Table of formation energy, band gap and mean nearest-neighbour distance: crystals that contain bromine

This table holds the formation energy, band gap and mean nearest-neighbour distance of 9 crystals that contain bromine. All values were computed in VASP at the rVV10 level.

```json
[
  {"crystal": "TcBrN", "structure": "P-6m2", "formation energy (eV/atom)": 0.373, "band gap (eV)": 0.000, "mean nearest-neighbour distance (Å)": 2.3793},
  {"crystal": "GaNiS2Br2", "structure": "Pmm2", "formation energy (eV/atom)": -0.622, "band gap (eV)": 0.000, "mean nearest-neighbour distance (Å)": 2.4064},
  {"crystal": "CoSBr", "structure": "Pmmn", "formation energy (eV/atom)": -0.582, "band gap (eV)": 0.000, "mean nearest-neighbour distance (Å)": 2.3220},
  {"crystal": "ZrPtSb2Br2", "structure": "Pm", "formation energy (eV/atom)": -0.636, "band gap (eV)": 0.000, "mean nearest-neighbour distance (Å)": 2.7032},
  {"crystal": "ThCaBr6", "structure": "Pmma", "formation energy (eV/atom)": -2.131, "band gap (eV)": 2.088, "mean nearest-neighbour distance (Å)": 3.0117},
  {"crystal": "ThCa2HfBr12", "structure": "Pmm2", "formation energy (eV/atom)": -1.946, "band gap (eV)": 1.127, "mean nearest-neighbour distance (Å)": 2.9156},
  {"crystal": "OsBrN", "structure": "P-6m2", "formation energy (eV/atom)": 0.853, "band gap (eV)": 0.000, "mean nearest-neighbour distance (Å)": 2.4208},
  {"crystal": "TiGaS2Br2", "structure": "Pmm2", "formation energy (eV/atom)": -1.118, "band gap (eV)": 0.000, "mean nearest-neighbour distance (Å)": 2.5282},
  {"crystal": "ZrPtP2Br2", "structure": "Pm", "formation energy (eV/atom)": -0.634, "band gap (eV)": 0.000, "mean nearest-neighbour distance (Å)": 2.5407}
]
```

On the whole, the mean nearest-neighbour distance falls as the formation energy rises: where the formation energy is higher, the mean nearest-neighbour distance tends to be smaller. OsBrN and CoSBr go the other way. Although the formation energy of OsBrN is higher (0.853 eV/atom versus −0.582 eV/atom), its mean nearest-neighbour distance of 2.4208 Å is larger than the 2.3220 Å found for CoSBr. Of the crystals in the table, ThCaBr6 has the largest mean nearest-neighbour distance, 3.0117 Å, and CoSBr the smallest, 2.3220 Å.